## Table of lattice parameter a, elastic constant C11 and elastic constant C12 for crystals with the rock-salt structure

Here the calculated lattice parameter a, elastic constant C11 and elastic constant C12 are shown for 14 crystals with the rock-salt structure. The values come from r2SCAN calculations carried out in the unnamed plane-wave code.

| crystal | a (Å) | C11 (GPa) | C12 (GPa) |
|---|---|---|---|
| CdO | 4.7060 | 222 | 112.73 |
| ThN | 5.1696 | 340 | 109.40 |
| VSi | 4.8679 | 316 | 58.80 |
| MgS | 5.2030 | 151 | 44.06 |
| ZnTe | 5.7288 | 100 | 41.73 |
| AgBr | 5.7847 | 66 | 35.02 |
| YP | 5.6829 | 208 | 30.96 |
| YAs | 5.8247 | 190 | 27.39 |
| YSb | 6.2098 | 152 | 19.55 |
| ThTe | 6.3205 | 218 | 19.19 |
| YBi | 6.3229 | 138 | 18.31 |
| BaTe | 7.0631 | 73 | 9.59 |
| TlCl | 6.4361 | 48 | 9.29 |
| KCl | 6.2931 | 46 | 5.77 |

In this table, a larger lattice parameter a mostly goes along with a lower elastic constant C12. One exception is YBi compared with KCl: its lattice parameter a is larger, 6.3229 Å against 6.2931 Å, but its elastic constant C12 of 18.31 GPa is higher than the 5.77 GPa of KCl. The 3 crystals that contain tellurium have a mean lattice parameter a of 6.3708 Å, against 5.6819 Å for the rest. The lattice parameter a increases at each step of the series YP 5.6829 Å, YAs 5.8247 Å, YSb 6.2098 Å, YBi 6.3229 Å. In this series, one element moves down a group while the rest stay the same.